Below are r2SCAN results for 9 phosphorus vacancies. The calculations were run in VASP 6.6.1 and give the outward shift of the neighbours, defect formation energy and maximum shift of a host atom of each crystal.

| crystal | crystal structure | defect | mean outward shift of neighbours (Å) | defect formation energy (eV) | max. shift of a host atom (Å) |
|---|---|---|---|---|---|
| Ga2PN | P3m1 | P vacancy (site 1 of 2), cell of 31 atoms | -0.1 | 2.01 | 0.501 |
| B3PN2 | P3m1 | P vacancy, cell of 23 atoms | -0.1 | 2.47 | 0.207 |
| Nb2PC | P6_3/mmc | P vacancy, cell of 31 atoms | 0.0 | 2.56 | 0.051 |
| In6AsP5 | C222 | P vacancy (site 2 of 3), cell of 23 atoms | -0.2 | 2.83 | 0.394 |
| TiOsP | P-62m | P vacancy (next to 3 Os and 6 Ti), cell of 26 atoms | -0.1 | 3.63 | 0.308 |
| Ga5SbAsP3 | R3m | P vacancy (site 2 of 3), cell of 29 atoms | -0.2 | 3.78 | 0.426 |
| SrCuP | P6_3/mmc | P vacancy, cell of 23 atoms | 0.3 | 4.04 | 0.265 |
| TaNb3P4 | C2 | P vacancy (site 3 of 3), cell of 31 atoms | 0.0 | 4.48 | 0.048 |
| Al5InP6 | P3m1 | P vacancy (site 2 of 6), cell of 47 atoms | -0.1 | 4.55 | 0.361 |

In this table, the outward shift of the neighbours mostly falls as the maximum shift of a host atom rises. A few crystals may depart from this. The P vacancy in Ga2PN and the P vacancy in In6AsP5 run against this trend. The P vacancy in Ga2PN has the larger maximum shift of a host atom (0.501 Å against 0.394 Å). Yet its outward shift of the neighbours is larger, at -0.1 Å against -0.2 Å. Of all crystals listed, the P vacancy in Ga2PN has the largest maximum shift of a host atom (0.501 Å). The P vacancy in TaNb3P4 has the smallest maximum shift of a host atom (0.048 Å). The defects considered here carry no charge. Atoms removed or added are exchanged with the pure elements.